Results for crystals of space group Pmmm: volume per atom and formation energy

The following table gives calculated values for 8 crystals of space group Pmmm: the volume per atom and formation energy, obtained with WC in SIESTA.

```
crystal   volume per atom (Å³)  formation energy (eV/atom)
HfWO4                    11.85                      -2.681
W3MoO12                  13.86                      -2.119
Zn2PdPt                  13.87                      -0.573
FePd3                    14.03                      -0.089
ZrTiSiGe                 16.78                      -0.566
Na6CS                    26.75                       0.087
Na6SeC                   28.48                       0.122
Na6TeC                   31.87                       0.220
```

No crystal in the table has a formation energy above that of Na6TeC, which is 0.220 eV/atom, and none has one below that of HfWO4, which is -2.681 eV/atom. As a tendency, a larger volume per atom goes with a higher formation energy. A few crystals may depart from it. An exception can be seen in ZrTiSiGe and FePd3. With a volume per atom of 16.78 Å³ against 14.03 Å³, ZrTiSiGe has the larger volume per atom, and still its formation energy is lower: -0.566 eV/atom against -0.089 eV/atom for FePd3. A mean formation energy of 0.143 eV/atom is found for the 3 crystals that contain sodium, against -1.206 eV/atom for the remaining ones. The volume per atom of W3MoO12 (13.86 Å³) is close to that of FePd3 (14.03 Å³). Their formation energy, however, differs clearly, at -2.119 eV/atom against -0.089 eV/atom.